# Calculated mean nearest-neighbour distance, band gap and minimum optical phonon frequency for crystals of four elements

10 crystals of four elements were calculated with LDA in VASP. The table gives their mean nearest-neighbour distance, band gap and minimum optical phonon frequency.

```
crystal             mean nearest-neighbour distance (Å)  band gap (eV)  min. optical phonon at Γ (cm⁻¹)
ZrHf2TiO8 (P-42m)                                 1.977           3.38                            109.9
Ca2TaAlO6 (P4/mmm)                                2.015           1.66                           -126.1
ScInCdO4 (R3m)                                    2.088           1.31                             55.0
Os2P2NCl (Pc)                                     2.091           0.20                            120.2
HfCrW2N2 (P4mm)                                   2.093           0.00                            106.4
Ba2TiPbO6 (Amm2)                                  2.115           0.80                             86.1
CoNiSiGe (P4mm)                                   2.330           0.00                            161.9
Al5Ni2Cu2Pt (P3m1)                                2.406           0.00                             74.5
Al4Sb2AsP (I-4)                                   2.454           1.06                             77.0
Lu2ScGaSe6 (P-6m2)                                2.596           0.00                           -126.4
```

Mean band gap: 1.79 eV for the 4 entries that contain oxygen, 0.21 eV for the rest. Where the mean nearest-neighbour distance is larger, the band gap is usually smaller. Counterexample: Al4Sb2AsP, mean nearest-neighbour distance 2.454 Å, band gap 1.06 eV, against HfCrW2N2, mean nearest-neighbour distance 2.093 Å, band gap 0.00 eV. The mean nearest-neighbour distance is larger for Al4Sb2AsP, the band gap larger.

Where the phonon table shows a negative frequency, read it as imaginary. The structure in that form is not stable.